## Maximum atomic spin moment, formation energy and volume per atom for a set of crystals that contain carbon

Calculations with PBE in VASP provided the maximum atomic spin moment, formation energy and volume per atom of 14 crystals that contain carbon, which are summarized in the table below. Note on the table: the mean atomic mass follows from the formula and is not an output of the calculations.

| crystal | max. spin moment of an atom (μB) | formation energy (eV/atom) | volume per atom (Å³) | mean atomic mass (u) |
|---|---|---|---|---|
| Fe2Au3C (P4_332) | 2.8 | 0.819 | 14.41 | 119.10 |
| FeCo2W3C (Fd-3m) | 1.9 | -0.026 | 12.17 | 105.32 |
| Ta6V3Fe3C2 (Imm2) | 1.8 | -0.333 | 13.73 | 102.15 |
| MnW3B2C (Cmcm) | 1.0 | -0.032 | 10.41 | 91.44 |
| Lu5Fe15C4 (P4/mmm) | 2.4 | -0.056 | 12.25 | 73.36 |
| V8Mn2Ge6C (P-31m) | 1.1 | -0.348 | 13.02 | 56.78 |
| Nb7Mn6B6C2 (P6/m) | 0.0 | -0.454 | 10.84 | 50.90 |
| Mn6Ni2CN (P4/mmm) | 2.7 | -0.072 | 11.27 | 47.30 |
| Cr3Co3IrC7 (Cmcm) | 1.6 | 0.597 | 9.63 | 43.51 |
| Nb3Ni4C7 (Cmcm) | 0.0 | 0.484 | 9.57 | 42.68 |
| Mn2CrPC (Cmcm) | 2.0 | -0.245 | 10.55 | 40.97 |
| V3MnP2C (P-62m) | 1.8 | -0.669 | 11.64 | 40.25 |
| ZrNi3C4 (P6_3/m) | 0.0 | 0.516 | 9.34 | 39.42 |
| V2CrC2 (P4/mbm) | 0.0 | -0.264 | 9.06 | 35.58 |

There is a general tendency for the maximum atomic spin moment to be larger in crystals whose volume per atom is larger. Not every pair follows the rule. For V8Mn2Ge6C the volume per atom is 13.02 Å³ and for Mn2CrPC it is 10.55 Å³, yet the maximum atomic spin moment of V8Mn2Ge6C (1.1 μB) is smaller than that of Mn2CrPC (2.0 μB).